### Table: maximum shift of a host atom, gap between filled and empty levels and outward shift of the neighbours of point defects in crystals that contain selenium

The following table covers 10 point defects in crystals that contain selenium. It shows their calculated maximum shift of a host atom, gap between filled and empty levels and outward shift of the neighbours, obtained with PBE+D3(BJ) in the unnamed plane-wave code.

```
crystal	crystal structure	defect	max. shift of a host atom (Å)	gap between filled and empty levels (eV)	mean outward shift of neighbours (Å)
Mo2Se3S	P3m1	S vacancy, cell of 23 atoms	0.04	0.086	-0.022
WSeS	P-6m2	S vacancy (site 2 of 2), cell of 47 atoms	0.05	0.302	-0.043
Mo2TeSe2S	P3m1	Se-on-S antisite, cell of 24 atoms	0.03	0.482	0.028
Bi4Te3Se3	Pm	Bi vacancy (site 6 of 8), cell of 39 atoms	1.83	0.000	-0.243
PtSnSeS3	P3m1	Se-on-S antisite (site 2 of 3), −0.8% biaxial strain in the (0001) plane, cell of 24 atoms	0.07	0.536	0.026
In8Se5S3	Pm	S-on-Se antisite (site 1 of 5), cell of 32 atoms	0.04	0.524	-0.029
AlInSe2	Cm	Al-on-In antisite (site 1 of 3), cell of 36 atoms	0.26	1.188	-0.161
InSe	R3m	Se vacancy (site 1 of 2), −0.5% biaxial strain in the (0001) plane, cell of 27 atoms	0.38	0.651	-0.332
GaIn3Se3S	P3m1	S-on-Se antisite (site 3 of 3), cell of 32 atoms	0.03	0.418	-0.030
BiSb3Te5Se	R3m	Te vacancy (site 4 of 5), cell of 29 atoms	0.69	0.153	-0.176
```

The outward shift of the neighbours and the maximum shift of a host atom tend to move in opposite directions. A crystal with a larger outward shift of the neighbours usually has a smaller maximum shift of a host atom. The tendency does not hold everywhere. Take the Se-on-S antisite in PtSnSeS3 and the S-on-Se antisite in GaIn3Se3S. The outward shift of the neighbours of the Se-on-S antisite in PtSnSeS3 is 0.026 Å and that of the S-on-Se antisite in GaIn3Se3S is -0.030 Å, so the Se-on-S antisite in PtSnSeS3 has the larger outward shift of the neighbours. Even so, the maximum shift of a host atom of the Se-on-S antisite in PtSnSeS3 is larger than that of the S-on-Se antisite in GaIn3Se3S, 0.07 Å compared with 0.03 Å.